## Point defects in crystals that contain hafnium: maximum shift of a host atom and defect formation energy

For 8 point defects in crystals that contain hafnium, maximum shift of a host atom and defect formation energy were calculated with SevenNet-0, using SevenNet. The results are collected below.

```
crystal     crystal structure                                                      defect  max. shift of a host atom (Å)  defect formation energy (eV)
Hf                        hcp                            N interstitial, cell of 37 atoms                          0.023                          -3.7
Zr2HfTiO8               P-42m                         Hf-on-Zr antisite, cell of 24 atoms                          0.030                          -0.6
HfNb2CN2                P-3m1                         Nb-on-Hf antisite, cell of 24 atoms                          0.067                           2.1
HfNbN2                  P-6m2                                Nb vacancy, cell of 35 atoms                          0.074                           1.6
Zr2HfTiSi4                 Pm                                Ti vacancy, cell of 31 atoms                          0.080                           2.8
ZrHfO4                     Pc                   O vacancy (site 4 of 4), cell of 23 atoms                          0.115                           6.6
HfTiGa4                 I-4m2  Ga vacancy (next to 6 Ga, 4 Hf and 2 Ti), cell of 23 atoms                          0.154                           1.6
Hf2W2C3                  R-3m                          C-on-Hf antisite, cell of 28 atoms                          0.209                           3.0
```

No crystal in the table exceeds the defect formation energy of the O vacancy in ZrHfO4, 6.6 eV, and none falls below that of the N interstitial in Hf, -3.7 eV. Most crystals with a higher defect formation energy also have a larger maximum shift of a host atom, with some exceptions. Compare the Ti vacancy in Zr2HfTiSi4 and the Ga vacancy in HfTiGa4. With 2.8 eV, the defect formation energy of the Ti vacancy in Zr2HfTiSi4 is higher than the 1.6 eV of the Ga vacancy in HfTiGa4, yet its maximum shift of a host atom, 0.080 Å, is smaller than 0.154 Å.